The work function and density of states near the Fermi level shown here for 8 films that contain molybdenum come from rev-vdW-DF2 calculations run in CP2K. Before these calculations, all structures were relaxed with r2SCAN.

```
crystal,crystal structure,film,work function (eV),DOS within 0.2 eV of the Fermi level (states/eV per atom)
WMoN2(11-20),P-6m2,5.7 Å,4.7,0.4
WMo2C3(010),Cm,8.7 Å,4.5,0.4
MoB2(11-20),P6/mmm,10.6 Å,5.5,0.5
W2MoSi4Ge2(100),Fmm2,9.2 Å,4.6,0.6
Ag2Mo3(100),C2/m,20.4 Å,4.4,0.7
Ta5W4Mo(101),P4/mmm,12.6 Å,4.2,0.7
WMo5(100),C2/m,3.8 Å,4.4,1.3
TaWMo(100),Fmm2,4.8 Å,4.2,1.4
```

As a rule, a larger work function goes with a lower density of states near the Fermi level in this table, though not in every case. Against the tendency, MoB2(11-20) has a larger work function than WMo2C3(010) (5.5 eV against 4.5 eV) and still a density of states near the Fermi level that is higher, 0.5 states/eV per atom against 0.4 states/eV per atom.